### The volume per atom, density and density of states near the Fermi level of crystals that contain oxygen, calculated

Calculated values of volume per atom, density and density of states near the Fermi level follow for 10 crystals that contain oxygen. Method: PBE. Program: GPAW.

```
crystal           structure  volume per atom (Å³)  density (g/cm³)  DOS within 0.2 eV of the Fermi level (states/eV per atom)
V2O5                 I4/mmm                 15.72             2.75                                                      0.314
ZnSnO2                P-4m2                 15.69             5.72                                                      0.056
TlAuO2                 R-3m                 15.04            11.96                                                      0.302
InAg2SbO5              P4mm                 14.98             6.56                                                      0.526
NbSnPb2O6            P4/mmm                 14.01             8.56                                                      0.317
IrWO6                P4/mmm                 13.64             7.18                                                      0.402
SrMoO3     cubic perovskite                 12.76             6.03                                                      0.380
CaFeCO2              P4/mmm                 11.37             4.09                                                      0.346
CaVO3      cubic perovskite                 11.08             4.17                                                      0.328
VCrO3                   R32                 10.15             4.94                                                      0.638
```

VCrO3 has the highest density of states near the Fermi level in the table, at 0.638 states/eV per atom, and ZnSnO2 the lowest, at 0.056 states/eV per atom. Broadly, as the volume per atom rises here, the density of states near the Fermi level falls. Not every pair follows the tendency. InAg2SbO5 has a larger volume per atom than CaVO3 (14.98 Å³ and 11.08 Å³), but its density of states near the Fermi level is higher (0.526 states/eV per atom and 0.328 states/eV per atom). V2O5 and ZnSnO2 have nearly the same volume per atom (15.72 Å³ and 15.69 Å³) but clearly different density of states near the Fermi level: 0.314 states/eV per atom against 0.056 states/eV per atom.